The table below lists the density of states near the Fermi level and formation energy of 11 crystals that contain platinum, calculated with PBE in GPAW 26.7.0. Unlike the other columns, the mean atomic mass followed directly from the formula.

```
crystal        structure  mean atomic mass (u)  DOS within 0.2 eV of the Fermi level (states/eV per atom)  formation energy (eV/atom)
PtIrSiGe          Pmn2_1                122.00                                                        0.2                     -0.5563
CoNiPtSi6           I4mm                 53.47                                                        0.2                     -0.4170
Zn2Pt       antifluorite                108.61                                                        0.3                     -0.3423
Zn3Pt3SiSn          Amm2                116.02                                                        0.4                     -0.2628
In4Ni3Pt              R3                103.80                                                        0.4                     -0.1590
Ti2PtWSi4             Pm                 73.37                                                        0.4                     -0.4116
Mn3NiPdPt           Pmm2                 87.50                                                        0.5                     -0.1412
PtBi           NiAs type                202.03                                                        0.5                     -0.2755
Fe3Co3Pt2          P-4m2                 91.81                                                        1.0                     -0.0907
FeNi2Pt             Pmmm                 92.08                                                        1.0                     -0.0981
NiPt              P4/mmm                126.89                                                        1.4                     -0.0853
```

At the top of the range for formation energy was NiPt with -0.0853 eV/atom. At the bottom was PtIrSiGe with -0.5563 eV/atom. On the whole, the density of states near the Fermi level tended to be higher where the formation energy was higher. The trend did not hold for In4Ni3Pt and PtBi: In4Ni3Pt had the higher formation energy (-0.1590 eV/atom, against -0.2755 eV/atom for PtBi), but its density of states near the Fermi level, 0.4 states/eV per atom, was lower than that of PtBi, 0.5 states/eV per atom. We split the table into the 4 crystals that contain silicon and the rest. Their mean formation energies were -0.4119 eV/atom and -0.1703 eV/atom.